Below are 10 crystals that contain gallium. Their minimum direct gaps were calculated using PBE as implemented in GPAW 26.7.0. The crystal structures had been relaxed beforehand with r2SCAN. Unlike the other columns, the mean atomic mass comes straight from the formula rather than from the calculations.

```
crystal             mean atomic mass (u)  minimum direct gap (eV)
Ga2O3 (Pna2_1)                        37                    2.481
Al2GaP3 (Imm2)                        36                    1.918
GaN (zinc blende)                     42                    1.880
Al4GaAs5 (Cm)                         55                    1.655
Ga2AsP (Cm)                           61                    1.121
Al2GaSb3 (Imm2)                       81                    0.906
ScAl2GaN4 (P4/mmm)                    28                    0.822
ScGaBN3 (P-3m1)                       28                    0.758
GaAs (wurtzite)                       72                    0.505
AlGa2PN2 (I-4m2)                      38                    0.451
```

The minimum direct gap ranges from 0.451 eV for AlGa2PN2 to 2.481 eV for Ga2O3. Knowing the minimum direct gap of a crystal here says little about its mean atomic mass.